# Debye temperature, maximum zone-centre phonon frequency without LO shift and Poisson's ratio of crystals of three elements

The table below lists the Debye temperature, maximum zone-centre phonon frequency without LO shift and Poisson's ratio of 12 crystals of three elements, calculated with PET-OMAD-S in UPET 0.3.1.

| crystal | elastic Debye temperature (K) | max. phonon at Γ, no LO shift (cm⁻¹) | Poisson's ratio |
|---|---|---|---|
| La3GeI5 (P-1) | 97.44 | 325.1 | 0.34 |
| HgZnTe2 (P3m1) | 159.93 | 171.5 | 0.34 |
| Cd4Te3Se (P-4m2) | 161.05 | 168.9 | 0.35 |
| NaMgBi (P4/nmm) | 179.86 | 251.4 | 0.26 |
| MgAuSb (half-Heusler) | 194.86 | 196.9 | 0.35 |
| Na6ZnGe2 (C2/m) | 211.98 | 263.9 | 0.30 |
| InAgSe2 (R-3m) | 218.04 | 158.0 | 0.34 |
| LiAlAg2 (Heusler) | 295.57 | 366.2 | 0.32 |
| TiTaGe2 (R-3m) | 330.06 | 285.4 | 0.31 |
| HfTaN2 (P-3m1) | 482.69 | 492.6 | 0.27 |
| Ta2NbSi6 (C222) | 533.16 | 391.1 | 0.21 |
| ZrNb7N8 (C2/m) | 617.03 | 608.3 | 0.29 |

There is a general trend for the Debye temperature and the maximum zone-centre phonon frequency without LO shift to rise together, although it does not hold for every crystal. InAgSe2 goes against the trend when set beside La3GeI5. Its Debye temperature is higher, 218.04 K against 97.44 K, while its maximum zone-centre phonon frequency without LO shift is lower, 158.0 cm⁻¹ against 325.1 cm⁻¹. For the other crystals the mean Debye temperature is 237.31 K, whereas the 3 crystals that contain tantalum average 448.64 K.